Let's start with the table. It has 11 crystals that contain indium, and the volume per atom and minimum direct gap for each come from calculations with r2SCAN+D3(BJ) in VASP.

| crystal | structure | volume per atom (Å³) | minimum direct gap (eV) |
|---|---|---|---|
| GaInTe2 | P3m1 | 33.04 | 0.697 |
| In4TeSe2S | Cm | 30.46 | 0.843 |
| KSrIn3P4 | P-43m | 29.63 | 0.665 |
| AlInSbAs | Pmm2 | 28.32 | 0.623 |
| AlIn2Se3 | P1 | 27.89 | 1.400 |
| Ga6In2Se5S3 | P3m1 | 24.49 | 1.132 |
| InCuCl4 | C2/m | 22.66 | 0.944 |
| Zn3In2S6 | P3m1 | 21.22 | 0.355 |
| GaInO2 | R3m | 14.66 | 0.562 |
| GaInO3 | Cmc2_1 | 12.34 | 2.222 |
| InBN2 | P-4m2 | 9.94 | 1.150 |

- So here the minimum direct gap doesn't follow the volume per atom in any obvious way.
- If you look at AlInSbAs and AlIn2Se3, the volume per atom is close, 28.32 Å³ versus 27.89 Å³, but the minimum direct gap is 0.623 eV versus 1.400 eV, which is a clear difference.
- For volume per atom, the two ends are GaInTe2 at 33.04 Å³ and InBN2 at 9.94 Å³.